**Calculated maximum zone-centre phonon frequency without LO shift, band gap and bulk modulus for crystals of four elements**

The maximum zone-centre phonon frequency without LO shift, band gap and bulk modulus of 11 crystals of four elements, calculated at the PBE level with VASP 6.6.1, are listed in the table.

```json
[
  {"crystal": "CaTiSO2", "structure": "P4/mmm", "max. phonon at Γ, no LO shift (cm⁻¹)": 420, "band gap (eV)": 0.8, "bulk modulus (GPa)": 118.92},
  {"crystal": "Zr2FeRuSe2", "structure": "R3m", "max. phonon at Γ, no LO shift (cm⁻¹)": 254, "band gap (eV)": 0.0, "bulk modulus (GPa)": 141.53},
  {"crystal": "Al2In3Sb3As2", "structure": "Imm2", "max. phonon at Γ, no LO shift (cm⁻¹)": 318, "band gap (eV)": 0.0, "bulk modulus (GPa)": 45.81},
  {"crystal": "Sc2TaNbN4", "structure": "P-6m2", "max. phonon at Γ, no LO shift (cm⁻¹)": 668, "band gap (eV)": 0.0, "bulk modulus (GPa)": 267.59},
  {"crystal": "Nb2MoCN2", "structure": "P-6m2", "max. phonon at Γ, no LO shift (cm⁻¹)": 672, "band gap (eV)": 0.0, "bulk modulus (GPa)": 311.21},
  {"crystal": "Cd2Hg2SeS3", "structure": "P3m1", "max. phonon at Γ, no LO shift (cm⁻¹)": 271, "band gap (eV)": 0.0, "bulk modulus (GPa)": 48.86},
  {"crystal": "SnPbTeS", "structure": "P4/mmm", "max. phonon at Γ, no LO shift (cm⁻¹)": 99, "band gap (eV)": 0.0, "bulk modulus (GPa)": 43.82},
  {"crystal": "Y2Sc2InN5", "structure": "I4/mmm", "max. phonon at Γ, no LO shift (cm⁻¹)": 622, "band gap (eV)": 0.3, "bulk modulus (GPa)": 165.61},
  {"crystal": "Al2GaAsN2", "structure": "P2_1", "max. phonon at Γ, no LO shift (cm⁻¹)": 639, "band gap (eV)": 2.0, "bulk modulus (GPa)": 129.17},
  {"crystal": "TaNbCN", "structure": "P3m1", "max. phonon at Γ, no LO shift (cm⁻¹)": 714, "band gap (eV)": 0.0, "bulk modulus (GPa)": 313.31},
  {"crystal": "Al2Ga3InN6", "structure": "P-4m2", "max. phonon at Γ, no LO shift (cm⁻¹)": 748, "band gap (eV)": 1.4, "bulk modulus (GPa)": 168.29}
]
```

In most cases, the maximum zone-centre phonon frequency without LO shift is higher where the bulk modulus is higher. This tendency is not followed by Zr2FeRuSe2 and CaTiSO2. Although the bulk modulus of Zr2FeRuSe2 is higher (141.53 GPa against 118.92 GPa), its maximum zone-centre phonon frequency without LO shift of 254 cm⁻¹ is lower than the 420 cm⁻¹ of CaTiSO2. The bulk moduli range from 43.82 GPa for SnPbTeS to 313.31 GPa for TaNbCN.